We used UPET with PET-MAD-S 1.6 to calculate the bulk modulus and longitudinal speed of sound of 14 crystals that contain selenium. The table shows what came out. The mean atomic mass column is simply worked out from each formula.

```
crystal      structure  mean atomic mass (u)  bulk modulus (GPa)  longitudinal speed of sound (km/s)
Zn5SeS4           Imm2                    53                  72                                5.15
Nb4P4SeS3           C2                    56                 131                                6.28
Mg3ZnSe4          R-3m                    57                  69                                5.02
Zn3CdSeS3         Amm2                    60                  66                                4.68
MgZnSe2          P-6m2                    62                  56                                4.34
Zr2SeC            R-3m                    68                 144                                6.35
Ge3TeSeS            Cm                    76                  28                                3.21
Zn3Hg2SeS4         R3m                    80                  63                                3.96
Cd3Se2S           Immm                    88                  69                                4.12
Cu2HgSnSe4         I-4                    95                  57                                3.60
CdHgSeS         P222_1                   106                  51                                3.30
OsSe2             Pnnm                   116                 166                                5.45
SnPbSe2         P4/mmm                   121                  48                                3.37
Pd4Bi4Te3Se         R3                   144                  74                                3.40
```

The highest bulk modulus we found belongs to OsSe2, at 166 GPa. The lowest belongs to Ge3TeSeS, at 28 GPa. In general, the bulk modulus and the longitudinal speed of sound go up together, although not in every case. This does not hold for Pd4Bi4Te3Se and Zn3CdSeS3, though: the bulk modulus of Pd4Bi4Te3Se is higher (74 GPa compared with 66 GPa), yet its longitudinal speed of sound is lower than that of Zn3CdSeS3 (3.40 km/s compared with 4.68 km/s).